### Work function and density of states near the Fermi level for films with (110) faces, as calculated

The following table holds 12 films with (110) faces. For each of them the work function and density of states near the Fermi level were calculated with PW91, and the program used was GPAW. The crystal structures used here had been relaxed beforehand with PBEsol.

| crystal | crystal structure | film | work function (eV) | DOS within 0.2 eV of the Fermi level (states/eV per atom) |
|---|---|---|---|---|
| Li2MgTl(110) | Heusler | 4.7 Å | 3.280 | 0.470 |
| Ti(110) | fcc | 5.7 Å | 3.383 | 1.785 |
| ZrC(110) | rock salt | 11.6 Å | 3.459 | 0.353 |
| TaVC2(110) | P4/mmm | 8.6 Å | 3.841 | 0.548 |
| Al(110) | – | 7 Å, Al at the surface | 4.022 | 0.392 |
| ZnCu2Hg(110) | Pmmm | 4.3 Å | 4.394 | 0.419 |
| Ti2CuAu(110) | P4mm | 9.0 Å | 4.411 | 0.848 |
| Al3Ag2(110) | – | 7 Å, Ag at the surface | 4.425 | 0.345 |
| AlFe(110) | CsCl type | 10.1 Å | 4.605 | 0.981 |
| Al3Fe2(110) | – | 7 Å, Fe at the surface | 4.797 | 0.934 |
| AlNi2Pt(110) | – | 8 Å, Pt at the surface | 5.144 | 0.784 |
| TiRuO4(110) | I4_1md | 6.9 Å | 6.492 | 0.756 |

The work function and the density of states near the Fermi level do not appear to be related in any clear way here. Of all the crystals in the table, TiRuO4(110) has the largest work function, 6.492 eV, and Li2MgTl(110) the smallest, 3.280 eV.